Here we look at 14 films with (001) faces. Their surface energy, mean nearest-neighbour distance and ionisation energy, given in the table, come from calculations with r2SCAN carried out in the unnamed code.

```
crystal	crystal structure	film	surface energy (J/m²)	mean nearest-neighbour distance (Å)	ionisation energy (eV)
Ba2HfO4(001)	I4/mmm	20.0 Å	0.6	2.2649	3.830
Li9Bi2Sb(001)	Immm	14.0 Å	0.5	2.7687	3.986
GeSnO4(001)	P2_1/c	10.3 Å	1.6	1.8678	7.556
InCl(001)	Cmcm	20.3 Å	0.1	2.8069	4.994
TaInO4(001)	P2/c	5.2 Å	1.4	1.9046	7.191
SiO2(001)	rutile	4.0 Å	3.2	1.6510	7.248
CdO(001)	rock salt	4.7 Å	0.8	2.3369	5.007
Ga2O3(001)	C2/m	16.9 Å	1.3	1.8470	7.064
LiNbO3(001)	C2/c	19.6 Å	2.3	1.8952	6.473
AgIO4(001)	I4_1/a	8.8 Å	0.3	1.9011	7.389
CaBr2(001)	rutile	8.8 Å	0.3	2.7980	6.931
Li2O(001)	Pnma	11.7 Å	0.7	1.8979	3.970
ThGeO4(001)	I4_1/a	8.6 Å	1.1	1.8621	7.034
Ca2VN3(001)	C2/c	17.2 Å	1.2	1.9807	4.592
```

As a rule, though not without exceptions, a higher surface energy goes together with a smaller mean nearest-neighbour distance in this table. One exception is CdO(001) compared with AgIO4(001). Its surface energy of 0.8 J/m² exceeds the 0.3 J/m² of AgIO4(001), while its mean nearest-neighbour distance of 2.3369 Å is larger than the 1.9011 Å of AgIO4(001).